**Point defects in crystals that contain yttrium: maximum shift of a host atom, outward shift of the neighbours and density of states near the Fermi level**

Each row of the table is one of 14 point defects in crystals that contain yttrium. The columns give the maximum shift of a host atom, outward shift of the neighbours and density of states near the Fermi level. All entries were obtained with PBEsol in GPAW 26.7.0.

| crystal | crystal structure | defect | max. shift of a host atom (Å) | mean outward shift of neighbours (Å) | DOS within 0.4 eV of the Fermi level (states/eV per atom) |
|---|---|---|---|---|---|
| YB6 | Pm-3m | B vacancy, cell of 27 atoms | 0.11 | −0.081 | 0.153 |
| YB2C2 | P4/mbm | B vacancy, cell of 39 atoms | 0.21 | 0.088 | 0.154 |
| YAl2Ge2 | P-3m1 | Al vacancy, cell of 29 atoms | 0.16 | −0.008 | 0.250 |
| YNbBe2Si2 | P-3m1 | Be-on-Si antisite, +2% biaxial strain in the (0001) plane, cell of 24 atoms | 0.07 | −0.055 | 0.320 |
| YNbSi4 | Amm2 | Y vacancy, cell of 29 atoms | 0.26 | −0.127 | 0.321 |
| YSc3B8 | P6/mmm | B vacancy (site 2 of 2), cell of 23 atoms | 0.29 | 0.241 | 0.331 |
| YMo4N5 | P4/mmm | Mo vacancy, cell of 29 atoms | 0.26 | 0.092 | 0.537 |
| YScTa2Ga4As4 | C222 | As vacancy (14-fold site), cell of 23 atoms | 0.41 | −0.051 | 0.543 |
| YAl8Fe4 | I4/mmm | Fe-on-Al antisite (14-fold site), cell of 26 atoms | 0.06 | −0.031 | 0.635 |
| YAu | CsCl type | Au-on-Y antisite, cell of 32 atoms | 0.21 | 0.155 | 0.646 |
| YPt3 | Cu3Au type | Y vacancy, cell of 31 atoms | 0.09 | −0.087 | 0.729 |
| YAg | CsCl type | Ag vacancy, cell of 31 atoms | 0.04 | −0.035 | 0.864 |
| LaYSi | I4/mmm | Y vacancy, cell of 29 atoms | 0.60 | −0.151 | 0.990 |
| YTiGe | P4/nmm | Y-on-Ti antisite, cell of 24 atoms | 0.11 | 0.108 | 1.062 |

The maximum shift of a host atom and the density of states near the Fermi level show no clear relation in this table. The maximum shift of a host atom ranges from 0.04 Å for the Ag vacancy in YAg to 0.60 Å for the Y vacancy in LaYSi.